**Calculated densities of states near the Fermi level for crystals that contain hafnium**

For 9 crystals that contain hafnium, the densities of states near the Fermi level were computed at the optB88-vdW level with Quantum ESPRESSO. The values are given in the table. Prior to these calculations, the structures were relaxed with PBEsol. The column for mean atomic mass followed from the composition alone and did not depend on the calculations.

```json
[
  {"crystal": "Zr2HfTiN2 (Amm2)", "DOS within 0.2 eV of the Fermi level (states/eV per atom)": 0.51, "mean atomic mass (u)": 72.8},
  {"crystal": "Hf2Nb2N3 (R3m)", "DOS within 0.2 eV of the Fermi level (states/eV per atom)": 0.54, "mean atomic mass (u)": 83.5},
  {"crystal": "Zr2HfN3 (Immm)", "DOS within 0.2 eV of the Fermi level (states/eV per atom)": 0.32, "mean atomic mass (u)": 67.2},
  {"crystal": "HfSi2 (fluorite)", "DOS within 0.2 eV of the Fermi level (states/eV per atom)": 0.73, "mean atomic mass (u)": 78.2},
  {"crystal": "HfSi2 (P6/mmm)", "DOS within 0.2 eV of the Fermi level (states/eV per atom)": 0.53, "mean atomic mass (u)": 78.2},
  {"crystal": "HfB2 (P6/mmm)", "DOS within 0.2 eV of the Fermi level (states/eV per atom)": 0.10, "mean atomic mass (u)": 66.7},
  {"crystal": "HfSi2 (Cmcm)", "DOS within 0.2 eV of the Fermi level (states/eV per atom)": 0.22, "mean atomic mass (u)": 78.2},
  {"crystal": "Zr2HfRuN2 (Amm2)", "DOS within 0.2 eV of the Fermi level (states/eV per atom)": 0.68, "mean atomic mass (u)": 81.7},
  {"crystal": "Zr2Hf2N3 (R3m)", "DOS within 0.2 eV of the Fermi level (states/eV per atom)": 0.63, "mean atomic mass (u)": 83.1}
]
```

Across the table, the mean atomic mass and the density of states near the Fermi level mostly increased together. One deviation concerned Hf2Nb2N3 and HfSi2 (fluorite). Although Hf2Nb2N3 had the higher mean atomic mass, with 83.5 u against 78.2 u, its density of states near the Fermi level (0.54 states/eV per atom) was lower than that of HfSi2 (fluorite) (0.73 states/eV per atom). The density of states near the Fermi level ranged from 0.10 states/eV per atom for HfB2 to 0.73 states/eV per atom for HfSi2 (fluorite).